**Results for crystals that contain aluminium: effective hole mass, minimum direct gap and maximum zone-centre phonon frequency without LO shift**

Calculations with RPBE, carried out in SIESTA 5.4.2, provided the effective hole mass, minimum direct gap and maximum zone-centre phonon frequency without LO shift of the 9 crystals that contain aluminium given in the table.

| crystal | structure | hole mass (mₑ) | minimum direct gap (eV) | max. phonon at Γ, no LO shift (cm⁻¹) |
|---|---|---|---|---|
| ScAlO3 | R3c | 1.18 | 4.73 | 672.9 |
| ScAlO3 | C2/m | 2.36 | 4.26 | 747.8 |
| Ba2NbAlO6 | Fm-3m | 1.21 | 2.88 | 714.5 |
| Al3As2P | Imm2 | 0.26 | 1.77 | 408.8 |
| Al3Sb2As | Imm2 | 0.17 | 1.06 | 330.6 |
| AlGaInP3 | P3m1 | 0.25 | 1.04 | 421.7 |
| Al2SbAs | P-4m2 | 0.18 | 0.80 | 349.9 |
| Al3SbAs2 | P3m1 | 0.22 | 0.65 | 354.4 |
| AlInAs2 | R3m | 0.07 | 0.31 | 336.4 |

The maximum zone-centre phonon frequency without LO shift ranges from 330.6 cm⁻¹ for Al3Sb2As to 747.8 cm⁻¹ for ScAlO3 (C2/m). Where the maximum zone-centre phonon frequency without LO shift is higher, the effective hole mass is mostly larger too.

One deviation from the trend is found when AlGaInP3 is compared with Al3As2P: with a higher maximum zone-centre phonon frequency without LO shift (421.7 cm⁻¹ against 408.8 cm⁻¹), AlGaInP3 nevertheless has an effective hole mass that is smaller (0.25 mₑ against 0.26 mₑ). Among the crystals in the table, 3 contain oxygen. Their mean maximum zone-centre phonon frequency without LO shift is 711.7 cm⁻¹, while that of the others is 367.0 cm⁻¹.